This entry lists 10 point defects in crystals that contain germanium together with their maximum shift of a host atom and outward shift of the neighbours, which I obtained from MACE-MPA-0 calculations in MACE.

\begin{tabular}{lrrrr}
\hline
crystal & crystal structure & defect & max. shift of a host atom (Å) & mean outward shift of neighbours (Å) \\
\hline
Ca2GeO4 & P2\_1/c & O vacancy (site 4 of 4), cell of 27 atoms & 0.442 & -0.42 \\
Si3Ge2 & Cm & Ge vacancy (next to 4 Si), cell of 29 atoms & 0.298 & -0.27 \\
Si5Ge & C2/m & Si vacancy (site 3 of 3), cell of 35 atoms & 0.251 & -0.21 \\
NbNiGe2 & P4/nmm & Ge vacancy (4-fold site), cell of 31 atoms & 0.153 & -0.14 \\
ZnGeN2 & R3m & N vacancy (next to 3 Ge and 1 Zn), cell of 27 atoms & 0.106 & -0.06 \\
TiNiGe & Pnma & Ni vacancy, cell of 23 atoms & 0.160 & -0.02 \\
Mg2SiGeO6 & R3 & O vacancy (site 2 of 2), cell of 39 atoms & 0.413 & 0.02 \\
Si3Ge5 & P3m1 & Ge-on-Si antisite (site 2 of 3), cell of 32 atoms & 0.044 & 0.03 \\
SiGe & C2/c & Ge-on-Si antisite, cell of 32 atoms & 0.056 & 0.04 \\
GeSn3O8 & Immm & Sn vacancy (site 1 of 2), cell of 23 atoms & 0.104 & 0.06 \\
\hline
\end{tabular}

The maximum shift of a host atom ranges from 0.044 Å for the Ge-on-Si antisite in Si3Ge5 to 0.442 Å for the O vacancy in Ca2GeO4. On the whole, the outward shift of the neighbours is smaller where the maximum shift of a host atom is larger.

The O vacancy in Mg2SiGeO6 does not fit this: its maximum shift of a host atom is larger than that of the Ge vacancy in NbNiGe2 (0.413 Å against 0.153 Å), yet its outward shift of the neighbours is larger (0.02 Å against -0.14 Å). Averaged over the 3 crystals that contain oxygen, the maximum shift of a host atom is 0.320 Å. For the rest it is 0.153 Å.